This table reports the mean nearest-neighbour distance and band gap of 11 crystals that contain bromine, calculated with PBE using VASP.

| crystal | structure | mean nearest-neighbour distance (Å) | band gap (eV) |
|---|---|---|---|
| Ti2BrN | P-6m2 | 2.3268 | 0.000 |
| GaIn3Br3 | Pm-3m | 3.0170 | 0.000 |
| Ag2Au3BrCl4 | R3m | 2.5720 | 0.000 |
| Cs2ZnSnBr6 | I4/m | 2.9467 | 1.146 |
| Cs3BrO | Pm-3m | 3.1883 | 0.276 |
| La2I3Br3 | P-6 | 3.2012 | 2.545 |
| MoSnBr2N2 | P-6m2 | 2.3147 | 0.000 |
| Cs3KBr4 | Im-3m | 3.7450 | 3.916 |
| Pd2BrN | P4_2 | 2.0333 | 0.000 |
| Sr2BrN | R-3m | 2.8080 | 1.828 |
| SrIBr | P4/nmm | 3.3408 | 3.108 |

There is a general tendency for the mean nearest-neighbour distance to be larger where the band gap is larger. Compared with GaIn3Br3, Sr2BrN has a larger band gap (1.828 eV vs. 0.000 eV) and still a smaller mean nearest-neighbour distance (2.8080 Å vs. 3.0170 Å), contrary to the trend.

With PBE, calculated band gaps are usually smaller than the measured values.